Crystals of three elements: bulk modulus, shear modulus and minimum optical phonon frequency

For 19 crystals of three elements, the bulk modulus, shear modulus and minimum optical phonon frequency were calculated with PET-MAD-S 1.6, using UPET 0.3.1. The results are collected in the table that follows.

```json
[
  {"crystal": "TiNbAl6", "structure": "P4/mmm", "bulk modulus (GPa)": 109.83, "shear modulus (GPa)": 92.76, "min. optical phonon at Γ (cm⁻¹)": 155},
  {"crystal": "Sc2InN3", "structure": "Immm", "bulk modulus (GPa)": 194.50, "shear modulus (GPa)": 127.44, "min. optical phonon at Γ (cm⁻¹)": 149},
  {"crystal": "TaSi4C5", "structure": "Imm2", "bulk modulus (GPa)": 207.80, "shear modulus (GPa)": 126.33, "min. optical phonon at Γ (cm⁻¹)": 139},
  {"crystal": "TaMoN2", "structure": "P-3m1", "bulk modulus (GPa)": 289.35, "shear modulus (GPa)": 183.63, "min. optical phonon at Γ (cm⁻¹)": 135},
  {"crystal": "Si5PbN8", "structure": "I-4", "bulk modulus (GPa)": 241.17, "shear modulus (GPa)": 117.37, "min. optical phonon at Γ (cm⁻¹)": 124},
  {"crystal": "TaNbMo2", "structure": "P2/m", "bulk modulus (GPa)": 154.31, "shear modulus (GPa)": 64.60, "min. optical phonon at Γ (cm⁻¹)": 123},
  {"crystal": "ScHfB2", "structure": "Pmc2_1", "bulk modulus (GPa)": 108.52, "shear modulus (GPa)": 100.80, "min. optical phonon at Γ (cm⁻¹)": 112},
  {"crystal": "Nb2WGe6", "structure": "C222", "bulk modulus (GPa)": 145.44, "shear modulus (GPa)": 114.60, "min. optical phonon at Γ (cm⁻¹)": 112},
  {"crystal": "Sc2GeTe", "structure": "R-3m", "bulk modulus (GPa)": 62.36, "shear modulus (GPa)": 48.44, "min. optical phonon at Γ (cm⁻¹)": 111},
  {"crystal": "Nb3Ga3N8", "structure": "Pm", "bulk modulus (GPa)": 119.35, "shear modulus (GPa)": 50.71, "min. optical phonon at Γ (cm⁻¹)": 86},
  {"crystal": "ZrMo2N3", "structure": "P-6m2", "bulk modulus (GPa)": 257.88, "shear modulus (GPa)": 140.89, "min. optical phonon at Γ (cm⁻¹)": 73},
  {"crystal": "Ga5As4P", "structure": "I-4m2", "bulk modulus (GPa)": 65.29, "shear modulus (GPa)": 42.01, "min. optical phonon at Γ (cm⁻¹)": 62},
  {"crystal": "AlIn4N5", "structure": "R3m", "bulk modulus (GPa)": 148.11, "shear modulus (GPa)": 60.26, "min. optical phonon at Γ (cm⁻¹)": 55},
  {"crystal": "ZnCdSe2", "structure": "P3m1", "bulk modulus (GPa)": 53.00, "shear modulus (GPa)": 20.52, "min. optical phonon at Γ (cm⁻¹)": 44},
  {"crystal": "Ga7AsP6", "structure": "R3m", "bulk modulus (GPa)": 75.75, "shear modulus (GPa)": 48.15, "min. optical phonon at Γ (cm⁻¹)": 42},
  {"crystal": "Ba2SnS4", "structure": "Ama2", "bulk modulus (GPa)": 31.07, "shear modulus (GPa)": 15.33, "min. optical phonon at Γ (cm⁻¹)": 41},
  {"crystal": "Mg5TeS4", "structure": "R3m", "bulk modulus (GPa)": 52.26, "shear modulus (GPa)": 19.44, "min. optical phonon at Γ (cm⁻¹)": 40},
  {"crystal": "NaBCl4", "structure": "Cmcm", "bulk modulus (GPa)": 11.78, "shear modulus (GPa)": 4.47, "min. optical phonon at Γ (cm⁻¹)": 11},
  {"crystal": "Sn7Se5S2", "structure": "C2/m", "bulk modulus (GPa)": 50.85, "shear modulus (GPa)": 25.98, "min. optical phonon at Γ (cm⁻¹)": -60}
]
```

Crystals with a higher bulk modulus tend, on the whole, to have a higher shear modulus as well. The trend fails for AlIn4N5 against ScHfB2: AlIn4N5 leads in bulk modulus (148.11 GPa against 108.52 GPa), but its shear modulus is lower (60.26 GPa against 100.80 GPa).

The spread in shear modulus is bounded by NaBCl4, at 4.47 GPa, and TaMoN2, at 183.63 GPa. A mean shear modulus of 129.71 GPa is found for the 3 entries that contain molybdenum, compared with 63.41 GPa for the rest. In the table of phonon frequencies, a negative value stands for an imaginary frequency. Its presence means that the structure is not stable in this form.